# How point defects in crystals that contain indium compare: maximum atomic spin moment and maximum gap near the Fermi level

This table covers 9 point defects in crystals that contain indium. Its columns show the maximum atomic spin moment and maximum gap near the Fermi level. Each value is the result of a calculation with PBE, done in VASP. The crystal structures were relaxed beforehand with a different method, PBEsol.

| crystal | crystal structure | defect | max. spin moment of an atom (μB) | max. gap near the Fermi level (eV) |
|---|---|---|---|---|
| Sc2GaInO6 | R3 | Sc vacancy (site 1 of 2), cell of 39 atoms | 0.4 | 2.9 |
| ScGaIn2O6 | R3 | Hg-doped, cell of 40 atoms | 0.1 | 1.9 |
| AlInO3 | R3c | W-doped, cell of 40 atoms | 2.3 | 2.7 |
| ScAl2InO6 | R3 | F interstitial, cell of 41 atoms | 0.1 | 3.0 |
| ScNb2InO8 | P2 | F interstitial, cell of 25 atoms | 0.5 | 1.7 |
| ScAlIn2O6 | R3 | Pb-doped, cell of 40 atoms | 0.2 | 1.4 |
| AlGa2InO6 | Cm | Ga vacancy (site 2 of 2), cell of 29 atoms | 0.5 | 2.0 |
| Cs2LiInCl4 | P4mm | Te-doped, cell of 32 atoms | 0.4 | 2.4 |
| Al2GaInN4 | P-42m | Si-doped, cell of 32 atoms | 0.2 | 0.8 |

The F interstitial in ScAl2InO6 has the largest maximum gap near the Fermi level in the table, at 3.0 eV. Si-doped Al2GaInN4 has the smallest, at 0.8 eV. In this set, the maximum atomic spin moment does not track the maximum gap near the Fermi level. The two seem unrelated.